Collected here are the maximum atomic spin moment, distance to the site's neighbours and change in volume per atom of 9 point defects in crystals that contain indium. None of the values is taken from experiment, since each was obtained in a PBEsol calculation with VASP.

<table>
<tr><th>crystal</th><th>crystal structure</th><th>defect</th><th>max. spin moment of an atom (μB)</th><th>mean distance to neighbours (Å)</th><th>change in volume (%)</th></tr>
<tr><td>LiInO</td><td>P4/mmm</td><td>25% Co</td><td>0.9</td><td>1.90</td><td>1.4</td></tr>
<tr><td>AlIn2Sb3</td><td>Cm</td><td>12.5% Ti</td><td>0.8</td><td>2.71</td><td>-1.1</td></tr>
<tr><td>Ga2In4Sb3P3</td><td>P3m1</td><td>25% Ti</td><td>0.7</td><td>2.46</td><td>-0.1</td></tr>
<tr><td>In2CdO4</td><td>spinel</td><td>N-doped, cell of 28 atoms</td><td>0.4</td><td>2.19</td><td>0.3</td></tr>
<tr><td>ScGa2InO6</td><td>P-3m1</td><td>Cd-doped, cell of 30 atoms</td><td>0.2</td><td>2.14</td><td>3.1</td></tr>
<tr><td>YScIn2N4</td><td>Pm</td><td>6.25% C</td><td>0.2</td><td>2.34</td><td>0.7</td></tr>
<tr><td>In2Cd3SnO8</td><td>Cm</td><td>Hg-doped, cell of 28 atoms</td><td>0.2</td><td>2.49</td><td>1.6</td></tr>
<tr><td>AlGa2InO6</td><td>R3</td><td>Hg-doped, cell of 40 atoms</td><td>0.2</td><td>2.29</td><td>0.7</td></tr>
<tr><td>GaInO3</td><td>R32</td><td>25% Zn</td><td>0.1</td><td>2.12</td><td>-2.4</td></tr>
</table>

The change in volume per atom of Cd-doped ScGa2InO6, 3.1 %, is the largest in the set, whereas that of GaInO3 with 25% Zn, -2.4 %, is the smallest. No evident connection between the change in volume per atom and the distance to the site's neighbours can be read from the table.